**Volume per atom, formation energy and density for a set of crystals of space group Pmn2_1**

The volume per atom, formation energy and density of 16 crystals of space group Pmn2_1 were calculated with UPET at the PET-OMAD-S level and are collected in the table.

```
crystal     volume per atom (Å³)  formation energy (eV/atom)  density (g/cm³)
HfMoN                     13.201                       -0.99             12.1
MgCd2S3                   23.975                       -0.89              4.0
MgPb2S3                   23.966                       -0.81              6.2
PtIrSi2                   14.439                       -0.77             12.8
HfVB2                     10.767                       -0.75              9.7
ZrPdSi2                   15.390                       -0.74              6.8
BaSrCa2Sn2                35.099                       -0.71              4.3
HfPtSi2                   15.209                       -0.71             11.7
TiPtSiGe                  15.722                       -0.60              9.1
GaCd2AgS4                 22.828                       -0.58              4.8
Cd2TeS                    29.051                       -0.48              5.5
InPd2Bi                   19.417                       -0.41             11.5
GaInTeS                   25.282                       -0.37              5.7
WMoC                      12.238                       -0.14             13.2
CuAgAs2S2                 20.721                       -0.11              5.1
Si3Sn                     23.135                        0.10              3.6
```

The volume per atom generally runs against the density: where one is higher, the other is usually smaller. One exception is Cd2TeS, whose density of 5.5 g/cm³ is higher than the 3.6 g/cm³ of Si3Sn, whilst its volume per atom, 29.051 Å³, is larger than 23.135 Å³. With a mean atomic mass of 96.12 u against 50.74 u for Si3Sn, Cd2TeS ends up denser even though each atom occupies more room. The tendency also fails for MgPb2S3 and CuAgAs2S2, where MgPb2S3 has the higher density, at 6.2 g/cm³ against 5.1 g/cm³, while its volume per atom of 23.966 Å³ is larger than the 20.721 Å³ of CuAgAs2S2. Heavier atoms explain it: MgPb2S3 averages 89.15 u per atom and CuAgAs2S2 only 64.23 u, so MgPb2S3 is denser in spite of its larger volume per atom. The mean density is 5.2 g/cm³ for the 6 crystals that contain sulfur and 9.5 g/cm³ for the others. These calculations say nothing about whether every crystal here can be made, and some are known only on paper.